### Data on crystals that contain indium: minimum direct gaps

The table below gives the minimum direct gaps of 12 crystals that contain indium, calculated with G0W0@PBE in VASP 6.6.1. All crystal structures were relaxed beforehand with PBEsol. The mean atomic mass is not a calculated result but follows from the formula.

| crystal | minimum direct gap (eV) | mean atomic mass (u) |
|---|---|---|
| ScInCu2O4 (P-3m1) | 2.2 | 43.86 |
| InF3 (ReO3 type) | 8.1 | 42.95 |
| AlGaIn2As4 (Pmm2) | 0.9 | 78.25 |
| AlGa2InAs4 (Pm) | 1.3 | 72.62 |
| Li4VInO6 (Cm) | 5.1 | 24.13 |
| AlInAs2 (R3m) | 1.3 | 72.91 |
| LaAl2InO6 (R32) | 3.5 | 40.37 |
| Al2Ga3InP6 (P-4m2) | 2.0 | 46.98 |
| Al5InAs6 (P3m1) | 1.9 | 58.27 |
| Al2GaInSb4 (Pmm2) | 1.1 | 90.69 |
| YSc2InN4 (I-4m2) | 1.6 | 43.71 |
| AlGaInAs3 (Imm2) | 1.3 | 72.72 |

- Crystals with a higher mean atomic mass tend to have a smaller minimum direct gap.
- One departure from the tendency involves Al2Ga3InP6 and YSc2InN4. Although Al2Ga3InP6 has the higher mean atomic mass of the two, at 46.98 u against 43.71 u, its minimum direct gap of 2.0 eV is larger than the 1.6 eV of YSc2InN4.
- Of the crystals listed, 8 contain aluminium. Their mean minimum direct gap is 1.7 eV, compared with 4.2 eV for the others.